## Table of formation energy and volume per atom for crystals that contain cadmium

For 14 crystals that contain cadmium, the table gives the formation energy and volume per atom as calculated with SevenNet-l3i5 using SevenNet. The mean atomic mass is not a calculated result but follows from the formula.

```json
[
  {"crystal": "CdPtPb", "structure": "P-43m", "formation energy (eV/atom)": -0.212, "volume per atom (Å³)": 24.82, "mean atomic mass (u)": 171.56},
  {"crystal": "CdCu2SnTe4", "structure": "Ama2", "formation energy (eV/atom)": -0.223, "volume per atom (Å³)": 30.96, "mean atomic mass (u)": 108.58},
  {"crystal": "Mn2CdNi4Si", "structure": "R-3m", "formation energy (eV/atom)": -0.223, "volume per atom (Å³)": 12.59, "mean atomic mass (u)": 60.64},
  {"crystal": "Cd2AuPtGe2", "structure": "R-3m", "formation energy (eV/atom)": -0.230, "volume per atom (Å³)": 21.90, "mean atomic mass (u)": 127.02},
  {"crystal": "HgCdTe2", "structure": "P3m1", "formation energy (eV/atom)": -0.315, "volume per atom (Å³)": 36.78, "mean atomic mass (u)": 142.05},
  {"crystal": "ZnCdTeSe", "structure": "P3m1", "formation energy (eV/atom)": -0.500, "volume per atom (Å³)": 29.82, "mean atomic mass (u)": 96.09},
  {"crystal": "CdPbSeS", "structure": "R3m", "formation energy (eV/atom)": -0.520, "volume per atom (Å³)": 25.34, "mean atomic mass (u)": 107.66},
  {"crystal": "Zn2CdHgS4", "structure": "P3m1", "formation energy (eV/atom)": -0.565, "volume per atom (Å³)": 23.36, "mean atomic mass (u)": 71.50},
  {"crystal": "Cd6TeS5", "structure": "P3m1", "formation energy (eV/atom)": -0.595, "volume per atom (Å³)": 27.68, "mean atomic mass (u)": 80.20},
  {"crystal": "Zn3Cd2Se2S3", "structure": "R3m", "formation energy (eV/atom)": -0.695, "volume per atom (Å³)": 23.96, "mean atomic mass (u)": 67.51},
  {"crystal": "Zn5Cd3O8", "structure": "Pm", "formation energy (eV/atom)": -1.231, "volume per atom (Å³)": 14.03, "mean atomic mass (u)": 49.51},
  {"crystal": "Mg2ZnCdO4", "structure": "P4mm", "formation energy (eV/atom)": -1.856, "volume per atom (Å³)": 11.05, "mean atomic mass (u)": 36.30},
  {"crystal": "Cs2CdCl3F", "structure": "I4mm", "formation energy (eV/atom)": -1.858, "volume per atom (Å³)": 33.20, "mean atomic mass (u)": 71.94},
  {"crystal": "Mg8ZnCdO10", "structure": "R-3m", "formation energy (eV/atom)": -2.376, "volume per atom (Å³)": 10.07, "mean atomic mass (u)": 26.61}
]
```

A higher mean atomic mass mostly goes with a higher formation energy. CdPbSeS has a higher mean atomic mass than Mn2CdNi4Si (107.66 u against 60.64 u). Its formation energy, at -0.520 eV/atom, is nevertheless lower than the -0.223 eV/atom of Mn2CdNi4Si. The mean atomic mass hardly separates Zn2CdHgS4 from Cs2CdCl3F (71.50 u against 71.94 u), while the formation energy does (-0.565 eV/atom against -1.858 eV/atom).